Calculated volume per atom and maximum atomic spin moment of crystals that contain silicon

Using VASP with r2SCAN, I obtained volume per atom and maximum atomic spin moment for 11 crystals that contain silicon. These are listed in the table.

```
crystal      structure  volume per atom (Å³)  max. spin moment of an atom (μB)
V4W4Si3Sn        P-43m                 17.88                              1.70
Mn8Co4SiGe3      P-43m                 13.00                              3.75
Mn5FeSi2          Amm2                 12.52                              3.13
ZnFe6Si           R-3m                 11.66                              2.62
GaFe6Si           R-3m                 11.63                              2.60
CaFeSi2O6         C2/c                 11.23                              3.68
AlFe2Co4Si      P4/nmm                 11.14                              3.00
CoSi              Pmmn                 10.95                              0.67
VSi3C4            P3m1                 10.65                              0.78
CuSiO3             R3c                  8.42                              0.64
Cu3Si4O12         Im-3                  8.40                              0.24
```

The maximum atomic spin moment and the volume per atom tend to rise together: a larger maximum atomic spin moment usually comes with a larger volume per atom. CaFeSi2O6 and V4W4Si3Sn are an exception. CaFeSi2O6 has the larger maximum atomic spin moment (3.68 μB against 1.70 μB). Yet its volume per atom is smaller, at 11.23 Å³ against 17.88 Å³. Among the entries, 5 crystals contain iron. Their mean maximum atomic spin moment comes to 3.01 μB, while the remaining crystals give 1.30 μB. Of all the crystals, Mn8Co4SiGe3 has the largest maximum atomic spin moment, at 3.75 μB, and Cu3Si4O12 has the smallest, at 0.24 μB.